Mean nearest-neighbour distance, surface energy and work function for a set of films that contain copper

This table contains 9 films that contain copper and their mean nearest-neighbour distance, surface energy and work function, each calculated with PBEsol in the unnamed code.

| crystal | crystal structure | film | mean nearest-neighbour distance (Å) | surface energy (J/m²) | work function (eV) |
|---|---|---|---|---|---|
| Al4CuRu(100) | I422 | 5.9 Å | 2.47 | 1.876 | 4.127 |
| AlNiCu2(110) | F-43m | 8.1 Å | 2.43 | 1.816 | 4.863 |
| Al6Cu3Ir(11-20) | P3m1 | 6.2 Å | 2.46 | 1.476 | 4.646 |
| AlCu(11-20) | R-3m | 8.2 Å | 2.53 | 1.372 | 4.545 |
| Al5Cu4Ag(010) | Cm | 6.1 Å | 2.49 | 1.363 | 4.706 |
| CoCuSn2(11-20) | P-3m1 | 4.0 Å | 2.50 | 1.268 | 4.518 |
| Al4CuAu(110) | Cmme | 4.4 Å | 2.52 | 1.149 | 4.643 |
| CuAgSn(001) | I4/mmm | 19.9 Å | 2.67 | 0.867 | 4.569 |
| CuAuSn8(100) | C222 | 9.7 Å | 2.70 | 0.674 | 4.340 |

As a rule, though with exceptions, the crystals with a larger mean nearest-neighbour distance have a lower surface energy. The tendency does not hold for AlCu(11-20) and CoCuSn2(11-20). The mean nearest-neighbour distance of AlCu(11-20) is larger, 2.53 Å against 2.50 Å, but its surface energy, 1.372 J/m², is higher than that of CoCuSn2(11-20), 1.268 J/m². The largest mean nearest-neighbour distance in the table belongs to CuAuSn8(100), at 2.70 Å. The smallest mean nearest-neighbour distance belongs to AlNiCu2(110), at 2.43 Å.